Single layers: electron affinity, minimum direct gap and ionisation energy

We calculated the electron affinity, minimum direct gap and ionisation energy of 16 single layers. The method was rSCAN, and the program was GPAW.

\begin{tabular}{lrrr}
\hline
crystal & electron affinity (eV) & minimum direct gap (eV) & ionisation energy (eV) \\
\hline
ZnCdF4 & 4.49 & 4.6 & 9.115 \\
ZnCdBr4 & 3.52 & 4.0 & 7.520 \\
BN & 0.88 & 5.4 & 6.098 \\
CaH2O2 & 0.85 & 4.5 & 5.303 \\
GaSe & 3.68 & 2.5 & 6.108 \\
ZnH2O2 & 1.21 & 2.9 & 4.087 \\
GaTe & 3.78 & 2.2 & 5.553 \\
MoSe2 & 4.11 & 1.5 & 5.623 \\
MoS2 & 4.51 & 1.8 & 6.182 \\
MgH2O2 & 0.81 & 4.1 & 4.875 \\
TiS2 & 5.83 & 0.6 & 6.152 \\
CaI2 & 2.74 & 4.9 & 7.109 \\
CdBr2 & 3.76 & 3.9 & 7.675 \\
Bi2Te3 & 4.47 & 1.5 & 5.677 \\
ZnCdI4 & 3.98 & 2.7 & 6.585 \\
AlBP2 & 3.62 & 2.0 & 5.490 \\
\hline
\end{tabular}

The minimum direct gap generally decreases with increasing electron affinity. This holds for most, though not necessarily all, of the crystals. Compare ZnCdF4 with AlBP2. The electron affinity is 4.49 eV for ZnCdF4 and 3.62 eV for AlBP2. The minimum direct gap, however, is 4.6 eV for ZnCdF4 and 2.0 eV for AlBP2, so that of ZnCdF4 is larger. Of all crystals listed, BN has the largest minimum direct gap (5.4 eV). TiS2 has the smallest minimum direct gap (0.6 eV).